The numbers below are calculated, not measured. They give work function, density of states near the Fermi level and surface energy for 13 films with (010) faces, from PBEsol runs in GPAW 26.7.0.

| crystal | crystal structure | film | work function (eV) | DOS within 0.2 eV of the Fermi level (states/eV per atom) | surface energy (J/m²) |
|---|---|---|---|---|---|
| NiSi(010) | Pmmn | 6.5 Å | 4.90 | 0.34 | 1.9 |
| MoP2(010) | Cmc2_1 | 16.7 Å | 4.85 | 0.24 | 1.6 |
| Ta2SeC(010) | Imm2 | 6.4 Å | 4.71 | 0.40 | 1.7 |
| TaW2Mo3(010) | Cmm2 | 4.5 Å | 4.67 | 1.13 | 3.1 |
| TaNb3AsP3(010) | Cm | 8.4 Å | 4.61 | 0.64 | 2.9 |
| NbMnP(010) | Pnma | 3.6 Å | 4.39 | 0.87 | 2.8 |
| NiPdGe2(010) | Pmc2_1 | 12.0 Å | 4.37 | 0.47 | 1.7 |
| Al2CoCu(010) | Pmn2_1 | 9.4 Å | 4.36 | 0.57 | 1.7 |
| Ba2Bi3(010) | Immm | 3.9 Å | 4.19 | 1.31 | 0.6 |
| Hf2TiMoC4(010) | C2/m | 4.7 Å | 3.85 | 0.53 | 3.6 |
| TiTaSi2(010) | P-6m2 | 5.8 Å | 3.53 | 0.78 | 2.1 |
| ZrHf3CN(010) | Amm2 | 7.5 Å | 3.48 | 0.82 | 2.3 |
| Hf3C2N(010) | Immm | 6.8 Å | 3.23 | 0.24 | 1.9 |

NiSi(010) has the largest work function, at 4.90 eV. Hf3C2N(010) has the smallest, at 3.23 eV. In this set, density of states near the Fermi level and work function look unrelated. Ta2SeC(010) and TaW2Mo3(010) have nearly the same work function, 4.71 eV and 4.67 eV. Their densities of states near the Fermi level differ clearly: 0.40 states/eV per atom against 1.13 states/eV per atom.